# Films that contain silicon: surface energy, work function and mean nearest-neighbour distance

Below are PBEsol results for 10 films that contain silicon. The calculations were run in GPAW and give the surface energy, work function and mean nearest-neighbour distance of each crystal.

| crystal | crystal structure | film | surface energy (J/m²) | work function (eV) | mean nearest-neighbour distance (Å) |
|---|---|---|---|---|---|
| Si2GeC(11-20) | R3m | 5.1 Å | 0.82 | 4.87 | 1.998 |
| BaAlSi(11-20) | P-6m2 | 6.4 Å | 0.91 | 3.26 | 2.751 |
| TiPdSi2(010) | P2_1/m | 3.5 Å | 1.56 | 4.60 | 2.455 |
| TiSiGe(100) | Fdd2 | 3.7 Å | 1.85 | 3.98 | 2.491 |
| HfTiSi2(100) | Pmn2_1 | 5.5 Å | 2.11 | 4.01 | 2.481 |
| MoSi(001) | P2_13 | 4.8 Å | 2.33 | 4.69 | 2.454 |
| TaSi2(0001) | P6_422 | 6.6 Å | 2.59 | 4.26 | 2.591 |
| WMoSi4(010) | Cmmm | 11.7 Å | 2.72 | 4.49 | 2.551 |
| W2MoSi6(100) | C2/m | 15.7 Å | 2.75 | 4.52 | 2.565 |
| CoWSi(100) | Pnma | 9.0 Å | 3.56 | 4.89 | 2.327 |

- Of all crystals listed, CoWSi(100) has the largest work function (4.89 eV). BaAlSi(11-20) has the smallest work function (3.26 eV).
- In this table, the mean nearest-neighbour distance mostly falls as the work function rises. A few crystals may depart from this.
- Compare W2MoSi6(100) with HfTiSi2(100). The work function is 4.52 eV for W2MoSi6(100) and 4.01 eV for HfTiSi2(100). The mean nearest-neighbour distance, however, is 2.565 Å for W2MoSi6(100) and 2.481 Å for HfTiSi2(100), so that of W2MoSi6(100) is larger.
- TaSi2(0001) and TiSiGe(100) likewise depart from the tendency. Of the two, TaSi2(0001) has the larger work function (4.26 eV against 3.98 eV). Its mean nearest-neighbour distance (2.591 Å) is still larger than that of TiSiGe(100) (2.491 Å).